**Calculated elastic constant C33 and maximum zone-centre phonon frequency without LO shift for crystals of space group R3m**

This brief covers 13 crystals of space group R3m. Their elastic constant C33 and maximum zone-centre phonon frequency without LO shift were calculated with PET-MAD-S 1.6, run in UPET 0.3.1. These results say nothing about whether every crystal listed can be made, and some of them exist only on paper.

```
crystal      C33 (GPa)  max. phonon at Γ, no LO shift (cm⁻¹)
HfNbC           290.02                                 583.6
Hg2NF            64.52                                 440.0
Pd5SiSn         109.77                                 271.4
NaLaTeSe         43.74                                 163.2
Zn7Se3S4        128.01                                 334.1
Si3Ge3Sn2C2     195.90                                 735.0
Al4GaSbAs4      131.50                                 380.4
TiNbN2          333.09                                 582.2
Ca2AuN          111.99                                 397.2
Al5Sb3As2       114.99                                 360.3
HfTaSiC         262.94                                 613.1
GaAlSb2          97.71                                 317.8
GaIn6As7        107.27                                 252.2
```

Si3Ge3Sn2C2 has the highest maximum zone-centre phonon frequency without LO shift (735.0 cm⁻¹), while NaLaTeSe has the lowest maximum zone-centre phonon frequency without LO shift (163.2 cm⁻¹). As a tendency, a higher maximum zone-centre phonon frequency without LO shift goes with a higher elastic constant C33. Compare Hg2NF with Zn7Se3S4: the maximum zone-centre phonon frequency without LO shift is 440.0 cm⁻¹ against 334.1 cm⁻¹, so higher for Hg2NF, while the elastic constant C33 of Hg2NF is lower, 64.52 GPa against 128.01 GPa. Si3Ge3Sn2C2 relative to TiNbN2 is a further case. Its maximum zone-centre phonon frequency without LO shift is higher (735.0 cm⁻¹ and 582.2 cm⁻¹ respectively), whereas its elastic constant C33 is lower (195.90 GPa and 333.09 GPa respectively). Splitting the table, the 3 crystals that contain carbon give a mean maximum zone-centre phonon frequency without LO shift of 643.9 cm⁻¹, and the rest give 349.9 cm⁻¹.